### Calculated minimum direct gap and electron affinity for films that contain oxygen

Below are the minimum direct gap and electron affinity of 9 films that contain oxygen, all calculated with HSE06 in VASP. Before these calculations, I relaxed the structures with PBE.

```
crystal,crystal structure,film,minimum direct gap (eV),electron affinity (eV)
LaBO3(010),P2_1/m,5.1 Å,5.3,2.384
CdSO4(100),Pmn2_1,13.2 Å,4.9,4.271
MgO(001),rock salt,6.4 Å,4.8,1.540
ZrO2(110),I4_1/amd,7.1 Å,4.8,2.166
ZrHfTi2O8(100),I-4m2,10.2 Å,4.6,3.537
Y2O3(0001),R-3c,5.1 Å,3.5,1.181
TiO2(101),rutile,7.5 Å,3.3,4.146
LaCuSeO(100),P4/nmm,8.1 Å,2.4,1.910
Cu2O(111),Pn-3m,9.9 Å,1.8,3.925
```

I can't see any clear relation between the minimum direct gap and the electron affinity in this table. In terms of minimum direct gap, the range runs from 1.8 eV for Cu2O(111) up to 5.3 eV for LaBO3(010).